Calculated maximum shift of a host atom, outward shift of the neighbours and defect formation energy of point defects in crystals that contain nitrogen

The table lists 13 point defects in crystals that contain nitrogen with their maximum shift of a host atom, outward shift of the neighbours and defect formation energy. All values were calculated with LDA in VASP 6.6.1.

| crystal | crystal structure | defect | max. shift of a host atom (Å) | mean outward shift of neighbours (Å) | defect formation energy (eV) |
|---|---|---|---|---|---|
| Nb3Ga3N8 | P-6 | Nb vacancy, cell of 27 atoms | 1.16 | 0.55 | 9.8 |
| GaB2AsN2 | Cm | B vacancy (2-fold site), cell of 35 atoms | 0.46 | 0.37 | 0.7 |
| B2PN | R3m | B vacancy (next to 3 N and 1 P), cell of 27 atoms | 0.38 | 0.23 | 0.8 |
| Al2Ga3InN6 | Cm | Ga vacancy (site 1 of 3), cell of 35 atoms | 0.28 | 0.25 | 8.0 |
| ScAl2Ga3N6 | P3m1 | N vacancy (site 6 of 6), cell of 35 atoms | 0.18 | −0.02 | 5.9 |
| Sc7AlN8 | Cmmm | Sc vacancy (site 1 of 3), cell of 31 atoms | 0.14 | 0.10 | 9.9 |
| ZrHfCN | P3m1 | N vacancy, cell of 35 atoms | 0.13 | 0.06 | 3.1 |
| YSc5N6 | C2/m | N vacancy (next to 5 Sc and 1 Y), cell of 35 atoms | 0.10 | 0.08 | 3.7 |
| Sc2AlN3 | Cmcm | Sc-on-Al antisite, cell of 24 atoms | 0.10 | 0.06 | −1.8 |
| Y2Sc3AlN6 | P3m1 | Y-on-Sc antisite (site 3 of 3), cell of 36 atoms | 0.09 | 0.08 | 0.7 |
| SiGe5N8 | I-4 | Si-on-Ge antisite (site 1 of 2), cell of 28 atoms | 0.09 | −0.09 | −2.4 |
| VW2N3 | R32 | V vacancy, cell of 23 atoms | 0.08 | 0.07 | 0.7 |
| Nb3CN2 | R32 | C-on-N antisite, cell of 24 atoms | 0.01 | 0.00 | 2.8 |

- Of all crystals in the table, the Nb vacancy in Nb3Ga3N8 has the largest outward shift of the neighbours and the Si-on-Ge antisite in SiGe5N8 the smallest.
- In general, a larger outward shift of the neighbours goes with a larger maximum shift of a host atom.
- The Y-on-Sc antisite in Y2Sc3AlN6 and the N vacancy in ScAl2Ga3N6 go against this. The Y-on-Sc antisite in Y2Sc3AlN6 has a larger outward shift of the neighbours (0.08 Å against −0.02 Å), yet its maximum shift of a host atom is smaller (0.09 Å against 0.18 Å).
- Of the crystals in the table, 4 contain gallium. They average 0.29 Å in outward shift of the neighbours. The remaining crystals average 0.07 Å.

The defect energies are for neutral defects. Atoms are exchanged with the pure elements.